**Maximum gap near the Fermi level and change in volume per atom of point defects in crystals that contain oxygen**

The table lists 16 point defects in crystals that contain oxygen with their maximum gap near the Fermi level and change in volume per atom. All values come from r2SCAN calculations run in the unnamed code.

```
crystal,crystal structure,defect,max. gap near the Fermi level (eV),change in volume (%)
Pb3O4,Pbam,"Al-doped, cell of 28 atoms",1.090,-4.7
ScNbO4,P2/c,25% V,2.780,-2.2
K2Ge2Pb2O7,P-3,"Ba-doped, cell of 39 atoms",3.393,-1.5
PbTiO3,P2_1/m,"Sb-doped, cell of 30 atoms",2.998,-1.0
ScTaO4,P2/c,"Mo-doped, cell of 24 atoms",2.462,-0.5
In2O3,R-3c,6.25% Li,1.873,-0.5
ScInCdO4,R3m,"Zr-doped, cell of 28 atoms",1.942,0.4
MgO,wurtzite,4.17% N,2.006,0.4
MgZnO2,P3m1,8.33% N,1.226,0.5
BaCu2O2,I4_1/amd,"Ag-doped, cell of 30 atoms",1.664,1.1
MgO2,Pa-3,3.12% B,2.335,1.9
LaAlO3,R-3c,"Hg-doped, cell of 70 atoms",3.704,3.0
BiVO4,I4_1/a,3.12% Cl,1.344,3.4
CaGe2O5,P-1,5% Se,2.820,4.9
NbInO4,P2/c,"Se-doped, cell of 24 atoms",2.735,7.2
YTaO4,P2/c,12.5% Se,3.373,17.7
```

Sorting by maximum gap near the Fermi level does not sort the change in volume per atom. The two look unrelated in this set of crystals.